The table below gives the surface energy and mean nearest-neighbour distance of 18 films with (10-10) faces, all calculated with EAM in LAMMPS.

```
crystal         crystal structure    film  surface energy (J/m²)  mean nearest-neighbour distance (Å)
Ni2Cu7(10-10)               P-31m  11.2 Å                  2.426                                2.511
TaCo2(10-10)             P6_3/mmc  12.4 Å                  2.349                                2.473
TaCu(10-10)                  R-3m   4.0 Å                  2.114                                2.592
Cu5W(10-10)                P6_322   7.8 Å                  2.060                                2.491
FeNi(10-10)                  R-3m   5.1 Å                  1.833                                2.463
Fe2Ni(10-10)                P-3m1  10.5 Å                  1.772                                2.378
AlNi(10-10)                  R-3m   6.2 Å                  1.714                                2.435
Ni2Pd(10-10)            CdI2 type   6.9 Å                  1.704                                2.481
ZrTi2(10-10)               P6/mmm  12.1 Å                  1.424                                2.818
ZrTi(10-10)                 P-3m1   5.3 Å                  1.336                                2.936
Al2Cu(10-10)            CdI2 type  12.3 Å                  1.243                                2.539
NiCu2Ag(10-10)              P-3m1   9.2 Å                  1.168                                2.536
ZrAl2(10-10)             P6_3/mmc   9.1 Å                  1.164                                2.783
Al3Cu(10-10)                P-3m1   9.7 Å                  0.927                                2.563
AuPt(10-10)                  R-3m   5.8 Å                  0.850                                2.720
Ag(10-10)                P6_3/mmc   5.1 Å                  0.651                                2.833
Mg5Au(10-10)                  R32   4.6 Å                  0.560                                2.962
Mg(10-10)                     hcp  22.0 Å                  0.382                                3.159
```

- If you compare two crystals, the one with the higher surface energy usually has the smaller mean nearest-neighbour distance.
- The trend breaks down for Ni2Cu7(10-10) and Fe2Ni(10-10). Although Ni2Cu7(10-10) has the higher surface energy of the two (2.426 J/m² and 1.772 J/m²), its mean nearest-neighbour distance is larger than that of Fe2Ni(10-10) (2.511 Å and 2.378 Å).
- Ni2Cu7(10-10) has the highest surface energy in the table, at 2.426 J/m², and Mg(10-10) the lowest, at 0.382 J/m².